### The reflectances at 589 nm of crystals of two elements

We computed the reflectances at 589 nm of 7 crystals of two elements at the r2SCAN+rVV10 (shifted to the HSE06 gap) level in VASP, and the table gathers the values. The mean atomic mass in the table is not a calculated quantity. It follows directly from the chemical formula.

| crystal | structure | mean atomic mass (u) | reflectance at 589 nm (%) |
|---|---|---|---|
| SnSe | Pnma | 98.8 | 46.0 |
| WSe2 | P6_3/mmc | 113.9 | 38.0 |
| Sn2O3 | R-3 | 57.1 | 13.5 |
| PbS | Cmcm | 119.6 | 39.1 |
| Ge2O3 | R-3 | 38.7 | 11.6 |
| MoO3 | P2_1/m | 36.0 | 17.4 |
| GeH4 | P2_12_12_1 | 15.3 | 6.1 |

At the top end of the reflectance at 589 nm values sits SnSe with 46.0 %. At the bottom end is GeH4 with 6.1 %. Broadly, where the mean atomic mass is higher, the reflectance at 589 nm is higher too. The trend does not hold for WSe2 and SnSe. Although the mean atomic mass of WSe2 is higher (113.9 u versus 98.8 u), its reflectance at 589 nm (38.0 %) is lower than that of SnSe (46.0 %). Splitting the table, we find a mean reflectance at 589 nm of 14.2 % for the 3 crystals that contain oxygen and of 32.3 % for all others.